# Table of surface energy and band gap for films that contain indium

For 8 films that contain indium, the surface energy and band gap were calculated with PBEsol in GPAW with local orbitals. The results follow.

| crystal | crystal structure | film | surface energy (J/m²) | band gap (eV) |
|---|---|---|---|---|
| InN(11-20) | wurtzite | 5.3 Å | 1.56 | 0.40 |
| In2O3(0001) | R-3c | 9.7 Å | 1.37 | 1.43 |
| ScInN2(110) | P4/mmm | 6.8 Å | 1.14 | 0.00 |
| YIn3(111) | Cu3Au type | 10.5 Å | 0.84 | 0.00 |
| In2SbP(11-20) | R3m | 6.6 Å | 0.54 | 0.28 |
| InAlSb2(11-20) | P3m1 | 6.7 Å | 0.51 | 0.50 |
| In2SbAs(010) | Cm | 11.4 Å | 0.46 | 0.00 |
| In2Te5(100) | I4/m | 8.0 Å | 0.30 | 1.20 |

Knowing the surface energy of a crystal in this table says little about its band gap. Dividing the table by whether the crystals contain antimony gives 3 crystals with a mean surface energy of 0.50 J/m² and a remainder with a mean of 1.04 J/m².